We ran PBE calculations in GPAW 26.7.0 on 9 crystals that contain scandium, and the table shows the resulting formation energy and band gap. Unlike the other columns, the mean atomic mass comes straight from the formula rather than from the calculations.

| crystal | structure | formation energy (eV/atom) | band gap (eV) | mean atomic mass (u) |
|---|---|---|---|---|
| ScNbSi4 | Amm2 | -0.51 | 0.00 | 41.7 |
| Sc3TaO7 | C222_1 | -3.25 | 3.43 | 38.9 |
| ScZnSi | P-6m2 | -0.51 | 0.00 | 46.1 |
| LaSc3Co4Te4 | P-43m | -0.71 | 0.81 | 85.0 |
| YSc2AlN4 | Cmme | -1.48 | 0.42 | 32.7 |
| ScInGeTe4 | Cmme | -0.46 | 0.00 | 106.1 |
| ScBSe3 | I-4m2 | -0.66 | 0.00 | 58.5 |
| Sc2AlAg5 | R-3m | -0.27 | 0.00 | 82.0 |
| ScTiCN | R3m | -1.27 | 0.00 | 29.7 |

Sorting the table by band gap shows the formation energy mostly falling, so crystals with a larger band gap usually have a lower formation energy. The tendency does not hold for LaSc3Co4Te4 and YSc2AlN4. Although the band gap of LaSc3Co4Te4 is larger (0.81 eV against 0.42 eV), its formation energy is higher than that of YSc2AlN4 (-0.71 eV/atom against -1.48 eV/atom). Looking at the formation energy, the values span from -3.25 eV/atom for Sc3TaO7 to -0.27 eV/atom for Sc2AlAg5.